## Crystals that contain indium: band gap, elastic constant C12 and density of states near the Fermi level

The band gap, elastic constant C12 and density of states near the Fermi level of 7 crystals that contain indium in this table come from LDA calculations in Quantum ESPRESSO.

```json
[
  {"crystal": "TaInNi2", "structure": "Heusler", "band gap (eV)": 0.00, "C12 (GPa)": 193.4, "DOS within 0.2 eV of the Fermi level (states/eV per atom)": 0.5},
  {"crystal": "HfInPd2", "structure": "Heusler", "band gap (eV)": 0.00, "C12 (GPa)": 169.2, "DOS within 0.2 eV of the Fermi level (states/eV per atom)": 0.6},
  {"crystal": "LiIn2Rh", "structure": "Heusler", "band gap (eV)": 0.00, "C12 (GPa)": 104.9, "DOS within 0.2 eV of the Fermi level (states/eV per atom)": 0.3},
  {"crystal": "Sc3InN", "structure": "Pm-3m", "band gap (eV)": 0.00, "C12 (GPa)": 58.8, "DOS within 0.2 eV of the Fermi level (states/eV per atom)": 0.4},
  {"crystal": "AlIn2As3", "structure": "P-3m1", "band gap (eV)": 0.00, "C12 (GPa)": 55.9, "DOS within 0.2 eV of the Fermi level (states/eV per atom)": 0.5},
  {"crystal": "In2O", "structure": "Pn-3m", "band gap (eV)": 0.00, "C12 (GPa)": 54.2, "DOS within 0.2 eV of the Fermi level (states/eV per atom)": 0.5},
  {"crystal": "LaIn", "structure": "CsCl type", "band gap (eV)": 0.00, "C12 (GPa)": 53.9, "DOS within 0.2 eV of the Fermi level (states/eV per atom)": 0.6}
]
```

Of all crystals here, TaInNi2 has the highest elastic constant C12 and LaIn the lowest. Sorting by the density of states near the Fermi level leaves the elastic constant C12 without a clear pattern.